Calculated volume per atom, density and formation energy for crystals of space group I-4m2

For 13 crystals of space group I-4m2 I calculated the volume per atom, density and formation energy with PET-OMAD-S, using UPET 0.3.1. The results are in the table. Unlike the other columns, the mean atomic mass came from the formula alone.

```
crystal,volume per atom (Å³),mean atomic mass (u),density (g/cm³),formation energy (eV/atom)
AlIn2Sb3,32.621,103.7,5.276,-0.08
Cd5Te3Se2,31.712,110.3,5.775,-0.44
AlIn2Bi2P,31.346,117.6,6.229,0.03
Hg2PbSeS2,29.429,125.2,7.067,-0.22
GaInSbAs,28.392,95.3,5.574,-0.14
AlIn6As7,27.428,88.6,5.364,-0.22
Hg5Se2S3,26.680,125.7,7.824,-0.19
La2H2C,25.011,58.4,3.875,-0.05
Al3As2P,22.038,43.6,3.287,-0.47
BaGaCuP2,19.772,66.5,5.586,-0.62
Mg4SbNCl2,19.337,38.0,3.262,-0.87
Mg4AsNCl2,17.566,32.1,3.037,-1.00
Mg4PNCl2,16.948,26.6,2.610,-1.03
```

The lowest density belonged to Mg4PNCl2 (2.610 g/cm³) and the highest density to Hg5Se2S3 (7.824 g/cm³). Crystals with a higher mean atomic mass mostly had a higher density as well. One exception was AlIn2Sb3: its mean atomic mass was higher than that of BaGaCuP2 (103.7 u against 66.5 u), yet its density was lower (5.276 g/cm³ against 5.586 g/cm³). AlIn2Sb3 came out less dense than BaGaCuP2 even though its atoms were heavier. This was because they took up more room, 32.621 Å³ per atom against 19.772 Å³, and density is the mean atomic mass divided by the volume per atom. With only one element replaced by the next one down its group, the density went up each time (Mg4PNCl2 2.610 g/cm³, Mg4AsNCl2 3.037 g/cm³, Mg4SbNCl2 3.262 g/cm³).